Here are 9 point defects in crystals that contain germanium. For each one the table gives the distance to the site's neighbours and change in volume per atom. These are calculated values, from CHGNet 0.3.0 runs in the chgnet package.

\begin{tabular}{lrrrr}
\hline
crystal & crystal structure & defect & mean distance to neighbours (Å) & change in volume (\%) \\
\hline
WSiGe & Pmmn & 12.5\% Zr & 2.8031 & 1.739 \\
Si3Ge5 & P3m1 & 3.33\% Sb & 2.6548 & 1.023 \\
LaPd2Ge2 & Fmmm & 25\% Al, +1.6\% biaxial strain in the (110) plane & 2.5197 & -0.136 \\
SiGe & zinc blende & 3.7\% As & 2.4303 & -0.154 \\
HfTi2GeO8 & P3 & 4.17\% N & 1.8871 & -0.785 \\
Ti5Ge3 & P6\_3/mcm & 5\% V & 2.6165 & -0.896 \\
FeGe & P6/mmm & 16.7\% Si & 2.4915 & -1.719 \\
Si3Ge & P2/m & B-doped, cell of 32 atoms & 2.1066 & -2.632 \\
SiGe5 & Imm2 & 20\% B & 2.0931 & -3.515 \\
\hline
\end{tabular}

The distance to the site's neighbours ranges from 1.8871 Å for HfTi2GeO8 with 4.17% N to 2.8031 Å for WSiGe with 12.5% Zr. On the whole, a crystal with a larger distance to the site's neighbours also has a larger change in volume per atom. This is a tendency, not a law. Compare Ti5Ge3 with 5% V and SiGe with 3.7% As. Ti5Ge3 with 5% V has the larger distance to the site's neighbours, 2.6165 Å against 2.4303 Å. But its change in volume per atom, −0.896 %, is smaller than the −0.154 % of SiGe with 3.7% As.